The table lists the mean nearest-neighbour distance and density of 20 crystals that contain sulfur, as calculated with LDA in SIESTA 5.4.2.

```
crystal,structure,mean nearest-neighbour distance (Å),density (g/cm³)
TaW3Se6S2,Pm,2.50,9.2
ZrTiS4,I-4m2,2.42,3.6
ZnPbS2,R-3m,2.64,7.0
Ca3CS,Pm-3m,2.59,2.5
MgZn3Bi2S,P4/mmm,2.73,6.4
Ga3InSe3S,P3m1,2.47,5.1
NbMo3Se5S3,Pm,2.45,6.3
Sn2SeS3,Pmc2_1,2.61,5.1
GaInS2,P3m1,2.43,4.5
TaNb3S8,P2/m,2.41,5.4
Ag2S,Pn-3m,2.29,5.6
Hg2SeS,P3m1,2.56,8.0
Ga2SeS,P-6m2,2.39,4.7
W3MoS8,Imm2,2.39,7.4
InCdPS,R3m,2.51,4.9
Sn2SeS,P2_1/c,2.69,5.9
CdHgSeS,P222_1,2.55,6.7
KNbS3,Amm2,2.46,3.4
MnAuS2,R-3m,2.27,8.2
Li2BiSbS4,Pmma,2.66,4.8
```

Sorting by the mean nearest-neighbour distance does not bring the density into any recognisable order. For NbMo3Se5S3 and KNbS3, the mean nearest-neighbour distance is almost the same (2.45 Å, 2.46 Å), whereas the density is clearly different (6.3 g/cm³, 3.4 g/cm³).

Volumes from LDA are usually slightly smaller than measured ones, and densities are correspondingly slightly too high.